### Volume per atom, formation energy and density of states near the Fermi level for a set of crystals that contain titanium

For 12 crystals that contain titanium, we calculated the volume per atom, formation energy and density of states near the Fermi level using mBEEF as implemented in VASP, and the results are collected here. The mean atomic mass is not a calculated result but follows directly from the formula.

\begin{tabular}{lrrrrr}
\hline
crystal & structure & volume per atom (Å³) & formation energy (eV/atom) & mean atomic mass (u) & DOS within 0.2 eV of the Fermi level (states/eV per atom) \\
\hline
TiAl3 & I4/mmm & 15.562 & -0.4183 & 32 & 0.4 \\
LaYTi2O6 & P4/mmm & 11.841 & -3.3339 & 42 & 0.4 \\
HfTi5Si4 & P4/m & 15.409 & -0.7101 & 53 & 0.8 \\
Zr2TiNbN2 & Amm2 & 14.323 & -1.2227 & 59 & 0.4 \\
Zr2TiMoN2 & Amm2 & 13.901 & -1.0869 & 59 & 0.5 \\
ZrHfTiN3 & P3m1 & 10.936 & -1.8122 & 60 & 0.3 \\
Ti3Ru & Cmcm & 15.449 & -0.4030 & 61 & 0.9 \\
TiAlWC & P-3m1 & 13.229 & -0.3971 & 68 & 0.3 \\
Zr2TiTaN2 & Amm2 & 14.246 & -1.1959 & 73 & 0.4 \\
Ti3NbMo4 & P4/mmm & 15.684 & -0.0570 & 78 & 1.4 \\
Hf3TiN4 & P4/mmm & 10.928 & -1.8142 & 80 & 0.3 \\
TiAl2W5 & P-4m2 & 15.029 & -0.1438 & 128 & 0.5 \\
\hline
\end{tabular}

The volume per atom and the density of states near the Fermi level broadly rise together: where the volume per atom is larger, the density of states near the Fermi level is mostly higher. For TiAl3 and Zr2TiMoN2 the pattern is reversed: TiAl3 leads in volume per atom (15.562 Å³ against 13.901 Å³), yet its density of states near the Fermi level is lower (0.4 states/eV per atom against 0.5 states/eV per atom). The volume per atom hardly separates TiAl3 (15.562 Å³) from Ti3NbMo4 (15.684 Å³), whereas the density of states near the Fermi level does (0.4 states/eV per atom versus 1.4 states/eV per atom). On average, the volume per atom is 12.424 Å³ for the 3 crystals that contain hafnium and 14.363 Å³ for the others. The calculations say nothing about whether each of these crystals can be made, and a few are so far only on paper.